The table lists band gaps for 12 crystals that contain strontium, calculated with HSEsol in VASP. These calculations start from structures that had already been relaxed with LDA. The mean atomic mass is not a result of the calculations. It follows directly from the formula.

```
crystal               structure  band gap (eV)  mean atomic mass (u)
CsSrF3         cubic perovskite          8.514                    56
Sr2HfSnO6                P4/mmm          5.569                    57
Sr2ZrTiO6                 Fm-3m          4.010                    41
Sr2TiSnO6                P4/mmm          3.422                    44
Ba2SrCaTi4O12              Imm2          3.400                    39
SrTiO3         cubic perovskite          3.340                    37
BaSrTi2O6                    Cm          3.318                    42
BaSrTi2O6                 Fm-3m          3.262                    42
SrH2                     rutile          3.224                    30
SrS                   rock salt          3.205                    60
SrTi2PbO6                 Fm-3m          3.077                    49
Sr2HfRuO6                P4/mcc          0.000                    55
```

CsSrF3 tops the table in band gap with 8.514 eV, while Sr2HfRuO6 comes last with 0.000 eV. The band gaps do not follow the mean atomic masses in any recognisable pattern. The 9 crystals that contain oxygen have a mean band gap of 3.266 eV. The others average 4.981 eV. A close match in mean atomic mass does not mean a close band gap: CsSrF3 (56 u, 8.514 eV) and Sr2HfRuO6 (55 u, 0.000 eV) show this.